This table holds calculated density, bulk modulus, maximum zone-centre phonon frequency without LO shift and shear modulus for 14 crystals that contain selenium. The method was SevenNet-l3i5, run in SevenNet.

```
crystal              density (g/cm³)  bulk modulus (GPa)  max. phonon at Γ, no LO shift (cm⁻¹)  shear modulus (GPa)
ScAlSe3 (P6_3/mmc)              4.22               62.92                                339.31                 20.1
Mg2Hg2SeS3 (P3m1)               4.99               48.13                                329.10                 15.8
Zn5Cd2SeS6 (R3m)                4.38               62.22                                316.23                 22.1
MgZn2Se3 (P3m1)                 4.38               50.42                                305.73                 17.6
Zn4TeSeS2 (P3m1)                4.71               55.89                                302.16                 18.3
MgZn2Se3 (I-4m2)                4.38               50.78                                294.53                 17.6
Zn2Cd2SeS3 (Cm)                 4.58               56.79                                292.60                 17.7
MgZn2CdSe4 (Amm2)               4.43               44.91                                276.73                 11.6
Mg2Cd3Te4Se (Cm)                4.75               34.95                                244.02                 12.4
NaLiY2Se4 (Cm)                  4.40               38.92                                241.77                 22.7
Ca2ZnCdSe4 (P4/mmm)             4.87               54.40                                215.72                 26.6
Ge4TeSe3 (Cmmm)                 5.68               53.20                                169.59                 33.2
Gd2TeSe (R-3m)                  7.82               59.68                                164.80                 21.9
Hg4TeSe3 (Cmmm)                 9.41               54.80                                137.94                 14.5
```

Crystals with a higher maximum zone-centre phonon frequency without LO shift mostly have a lower density. Mg2Hg2SeS3 and NaLiY2Se4 break the tendency. With 329.10 cm⁻¹, the maximum zone-centre phonon frequency without LO shift of Mg2Hg2SeS3 is higher than the 241.77 cm⁻¹ of NaLiY2Se4. Its density, 4.99 g/cm³, is higher than the 4.40 g/cm³ of NaLiY2Se4. The mean density is 6.47 g/cm³ for the 5 crystals that contain tellurium. It is 4.51 g/cm³ for the remaining ones. The density ranges from 4.22 g/cm³ for ScAlSe3 to 9.41 g/cm³ for Hg4TeSe3.